### Computed defect formation energy, maximum shift of a host atom, maximum gap near the Fermi level and outward shift of the neighbours of point defects in crystals that contain zinc

Calculated with PBEsol in VASP, the defect formation energy, maximum shift of a host atom, maximum gap near the Fermi level and outward shift of the neighbours of 6 point defects in crystals that contain zinc are collected in the table below.

```
crystal    crystal structure                                               defect  defect formation energy (eV)  max. shift of a host atom (Å)  max. gap near the Fermi level (eV)  mean outward shift of neighbours (Å)
ZnCdSnO4                Imma                         Zn vacancy, cell of 27 atoms                         5.487                          0.150                                 0.7                                  0.14
MgZnSi2O6                 R3  O vacancy (next to 2 Si and 1 Zn), cell of 39 atoms                         5.527                          0.703                                 3.3                                 -0.20
MgZnCdO3                P3m1                         Cd vacancy, cell of 23 atoms                         3.634                          0.105                                 1.4                                  0.09
MgZnGa4O8              F-43m                  Zn-on-Ga antisite, cell of 28 atoms                         3.011                          0.057                                 2.2                                  0.05
MgZnAl4O8              F-43m  O vacancy (next to 3 Al and 1 Zn), cell of 27 atoms                         5.860                          0.455                                 2.6                                 -0.09
Ba2ZnWO6               Fm-3m                   W-on-Zn antisite, cell of 40 atoms                         0.996                          0.069                                 1.8                                 -0.07
```

Where the maximum gap near the Fermi level is larger, the outward shift of the neighbours tends to be smaller. Not every pair follows this. For the Zn-on-Ga antisite in MgZnGa4O8, the maximum gap near the Fermi level is larger than for the W-on-Zn antisite in Ba2ZnWO6 (2.2 eV against 1.8 eV), but the outward shift of the neighbours is larger (0.05 Å against -0.07 Å). Of all entries, the O vacancy in MgZnSi2O6 has the largest maximum gap near the Fermi level, at 3.3 eV, and the Zn vacancy in ZnCdSnO4 the smallest, at 0.7 eV. Neutral defects are assumed throughout, and the energies are for exchange of atoms with the pure elements.